Calculated Debye temperature and formation energy for crystals that contain tellurium

This page collects 11 crystals that contain tellurium together with their Debye temperature and formation energy, which we calculated with PET-OMat-S using UPET. Note on the columns: the mean atomic mass follows from the formula alone and does not depend on the calculations.

| crystal | elastic Debye temperature (K) | formation energy (eV/atom) | mean atomic mass (u) |
|---|---|---|---|
| Ti4TeSe2S5 (Cm) | 274.10 | -1.149 | 53.11 |
| Al2TeS (R-3m) | 292.49 | -0.297 | 53.41 |
| Li2Ga2TeSe3 (Fmm2) | 227.98 | -0.818 | 64.73 |
| Al2TeSe2 (P1) | 225.72 | -0.700 | 67.90 |
| Mg2Zn2Te2SeS (Pm) | 234.41 | -0.815 | 68.20 |
| Zn4TeSe2S (P1) | 260.80 | -0.646 | 72.39 |
| Cd4TeS3 (Pm-3m) | 256.71 | -0.378 | 84.18 |
| Mg2Cd2Te3Se (Pmm2) | 177.86 | -0.730 | 91.90 |
| ZnCdHgTe3 (Imm2) | 163.35 | -0.353 | 126.86 |
| Hg4TeSeS2 (Amm2) | 144.57 | -0.132 | 134.13 |
| CdPb2Te2Se (P-3m1) | 142.95 | -0.418 | 143.50 |

The highest Debye temperature in the table belongs to Al2TeS (292.49 K), and the lowest to CdPb2Te2Se (142.95 K). On the whole, the mean atomic mass runs against the Debye temperature: where the Debye temperature is higher, the mean atomic mass tends to be lower.

Zn4TeSe2S and Li2Ga2TeSe3 break the pattern: Zn4TeSe2S has the higher Debye temperature of the two (260.80 K versus 227.98 K), and still its mean atomic mass (72.39 u) is higher than that of Li2Ga2TeSe3 (64.73 u). Likewise, Cd4TeS3 has a higher Debye temperature than Al2TeSe2, with 256.71 K against 225.72 K, and still its mean atomic mass of 84.18 u is higher than the 67.90 u found for Al2TeSe2. Splitting the table helps here: the 6 crystals that contain sulfur reach a mean Debye temperature of 243.85 K, and the remaining ones 187.57 K.